## Crystals of space group P-6m2: formation energy and volume per atom

For 9 crystals of space group P-6m2, the formation energy and volume per atom were calculated with MACE-MPA-0, using MACE 0.3.16, and are given in the following table.

| crystal | formation energy (eV/atom) | volume per atom (Å³) |
|---|---|---|
| Ag3Pd | -0.03 | 17.259 |
| SiGe | 0.02 | 21.837 |
| In3Au8Bi | -0.06 | 20.545 |
| Ni7Si4 | -0.47 | 11.588 |
| Co2SeS | -0.19 | 13.764 |
| Y4P2Te3 | -0.87 | 30.819 |
| Cu3Pt | -0.06 | 13.191 |
| Ni4SiGe | -0.38 | 11.432 |
| Ni3AgBi | 0.31 | 16.508 |

Of all crystals listed, Ni3AgBi has the highest formation energy (0.31 eV/atom) and Y4P2Te3 the lowest (-0.87 eV/atom). For the crystals in the table, the volume per atom does not follow the formation energy in any evident way.